**Calculated band gap, electron affinity, surface energy and ionisation energy of films with (010) faces**

The table that follows gathers 13 films with (010) faces together with their band gap, electron affinity, surface energy and ionisation energy. The values are not measured but calculated, with PBEsol as implemented in VASP.

| crystal | crystal structure | film | band gap (eV) | electron affinity (eV) | surface energy (J/m²) | ionisation energy (eV) |
|---|---|---|---|---|---|---|
| Al2Se3(010) | Cc | 6.7 Å | 1.9 | 3.9 | 0.1 | 5.80 |
| TaVO5(010) | P2_1/m | 7.4 Å | 1.7 | 5.0 | 0.6 | 6.65 |
| AlIn2As2P(010) | Imm2 | 18.7 Å | 0.9 | 4.1 | 0.6 | 4.99 |
| AlGaIn2P4(010) | Cm | 4.0 Å | 1.9 | 3.8 | 0.6 | 5.74 |
| GaInAs2(010) | Cm | 6.2 Å | 0.3 | 4.7 | 0.6 | 4.96 |
| Ga3SbAsP(010) | Imm2 | 8.1 Å | 0.6 | 4.1 | 0.6 | 4.66 |
| Ga4InP5(010) | Cm | 5.8 Å | 0.4 | 5.0 | 0.9 | 5.35 |
| Cd2SnO4(010) | Pbam | 5.0 Å | 0.9 | 4.8 | 0.9 | 5.73 |
| TaAlO4(010) | Pbcn | 5.6 Å | 4.4 | 3.1 | 1.0 | 7.55 |
| TiGeO4(010) | Cmmm | 16.1 Å | 1.0 | 6.6 | 1.0 | 7.64 |
| Y4InN5(010) | Immm | 7.3 Å | 0.7 | 2.8 | 1.1 | 3.52 |
| SnO2(010) | Pbca | 14.5 Å | 1.4 | 6.7 | 1.4 | 8.16 |
| HfTiO4(010) | Pc | 14.8 Å | 2.9 | 4.4 | 1.6 | 7.34 |

Of the crystals in the table, TaAlO4(010) has the largest band gap, 4.4 eV, and GaInAs2(010) the smallest, 0.3 eV. There is a tendency, though not a strict one, for the band gap to increase with the ionisation energy. Consider TiGeO4(010) and Al2Se3(010). The ionisation energy is 7.64 eV for TiGeO4(010) and 5.80 eV for Al2Se3(010), so TiGeO4(010) has the higher ionisation energy. Its band gap, however, is smaller: 1.0 eV, as against 1.9 eV. I have separated the 4 crystals that contain aluminium from the rest. Their mean band gap is 2.3 eV, against 1.1 eV for the others. With an ionisation energy of 7.55 eV, TaAlO4(010) is very close to TiGeO4(010) at 7.64 eV. The band gap, on the other hand, is 4.4 eV for TaAlO4(010) and 1.0 eV for TiGeO4(010).